# Calculated mean nearest-neighbour distance and band gap across sheets that contain selenium

The values of mean nearest-neighbour distance and band gap in the table come from r2SCAN calculations in GPAW 26.7.0 on 9 sheets that contain selenium.

```
crystal,mean nearest-neighbour distance (Å),band gap (eV)
NbWSe4,2.5473,0.00
ReWSe4,2.5178,0.00
VSe2,2.5021,0.00
NbSe2,2.6050,0.00
TaSe2,2.5989,0.00
GeBiAsSe4,2.7146,0.18
ZrHf3Se6S2,2.6229,1.00
GeSn2Se3S3,2.5210,1.03
TaReSe2S2,2.4413,1.17
```

The table places GeBiAsSe4 at the top in mean nearest-neighbour distance, with 2.7146 Å, and TaReSe2S2 at the bottom, with 2.4413 Å. Across the table, the mean nearest-neighbour distance gives no clear guide to the band gap. The mean nearest-neighbour distance barely separates ReWSe4 (2.5178 Å) from GeSn2Se3S3 (2.5210 Å), yet their band gap differs clearly, at 0.00 eV and 1.03 eV.